# Computed band gap, ionisation energy and electron affinity of selected films with (110) faces

Calculated values of band gap, ionisation energy and electron affinity for 11 films with (110) faces follow. Method: LDA. Program: Quantum ESPRESSO. Structures: relaxed with PBEsol before these calculations.

```
crystal,crystal structure,film,band gap (eV),ionisation energy (eV),electron affinity (eV)
NaSi2N3(110),Cmc2_1,9.5 Å,3.1,4.8,1.660
LiI(110),rock salt,10.5 Å,3.4,5.9,2.421
ScAlN2(110),P4/mmm,12.9 Å,1.1,4.0,2.818
Si(110),diamond,"3.8 Å, H-capped",2.0,5.2,3.193
InP(110),zinc blende,4.2 Å,1.6,5.5,3.916
ZnS(110),–,"10 Å, S at the surface",2.3,6.2,3.945
CuCl(110),zinc blende,9.4 Å,1.1,5.6,4.465
InAs(110),zinc blende,12.9 Å,0.4,5.0,4.588
TiO2(110),rutile,6.5 Å,2.3,7.8,5.495
TiSnS4(110),–,"8 Å, S at the surface",0.5,6.3,5.751
SiGeO4(110),I4_1md,4.3 Å,3.1,9.0,5.847
```

In most cases, the ionisation energy is higher where the electron affinity is larger. InAs(110) has a larger electron affinity than LiI(110) (4.588 eV against 2.421 eV). Its ionisation energy is nevertheless lower: 5.0 eV against 5.9 eV. Although TiSnS4(110) and SiGeO4(110) are close in electron affinity (5.751 eV and 5.847 eV), the ionisation energy of TiSnS4(110) is 6.3 eV and that of SiGeO4(110) is 9.0 eV. For SiGeO4(110) the electron affinity is 5.847 eV, the largest electron affinity listed. For NaSi2N3(110) it is 1.660 eV, the smallest electron affinity listed.